Calculated electron affinity and band gap for films that contain cadmium

The table below lists electron affinity and band gap for 7 films that contain cadmium, all calculated with PBE in Quantum ESPRESSO 7.5.

| crystal | crystal structure | film | electron affinity (eV) | band gap (eV) |
|---|---|---|---|---|
| Zn3CdO4(11-20) | P3m1 | 6.7 Å | 4.82 | 1.1 |
| Cd5Se4S(11-20) | R3m | 8.7 Å | 4.40 | 1.4 |
| Mg3Cd3Te2SeS3(10-10) | P31m | 19.5 Å | 4.36 | 1.5 |
| Cd2SeS(11-20) | – | 8 Å, Se at the surface | 4.21 | 1.8 |
| Cd5TeSe4(100) | I-4m2 | 4.5 Å | 3.87 | 1.6 |
| MgCdSeS(11-20) | R3m | 4.2 Å | 3.65 | 2.6 |
| Zn2CdSe2S(010) | Cm | 4.1 Å | 3.62 | 2.3 |

Mostly, the crystals with a larger electron affinity show a smaller band gap. Compare Cd2SeS(11-20) with Cd5TeSe4(100): Cd2SeS(11-20) has the larger electron affinity, 4.21 eV against 3.87 eV, while its band gap of 1.8 eV is larger than the 1.6 eV of Cd5TeSe4(100). The largest electron affinity in the table belongs to Zn3CdO4(11-20) at 4.82 eV, and the smallest to Zn2CdSe2S(010) at 3.62 eV.